## Minimum direct gap and mean nearest-neighbour distance for sheets that contain tellurium

Below are 8 sheets that contain tellurium with their minimum direct gap and mean nearest-neighbour distance. All values come from PBEsol calculations run in CP2K.

\begin{tabular}{lrr}
\hline
crystal & minimum direct gap (eV) & mean nearest-neighbour distance (Å) \\
\hline
PbBi2Te4 & 1.218 & 3.15 \\
Bi2Te2Se & 1.176 & 3.07 \\
Bi6Te6Se2S & 1.267 & 3.01 \\
Sc2PbTe4 & 1.238 & 2.96 \\
Sb6Te6Se2S & 0.870 & 2.94 \\
ScInTe2S & 1.088 & 2.76 \\
In2TeSe & 1.064 & 2.75 \\
WTe2 & 1.028 & 2.74 \\
\hline
\end{tabular}

Crystals with a larger mean nearest-neighbour distance mostly have a larger minimum direct gap as well. PbBi2Te4 and Bi6Te6Se2S break the pattern. PbBi2Te4 has the larger mean nearest-neighbour distance, 3.15 Å to 3.01 Å, but its minimum direct gap is smaller, 1.218 eV to 1.267 eV. Of all entries, PbBi2Te4 reaches the largest mean nearest-neighbour distance with 3.15 Å, while WTe2 stays at 2.74 Å, the smallest value listed.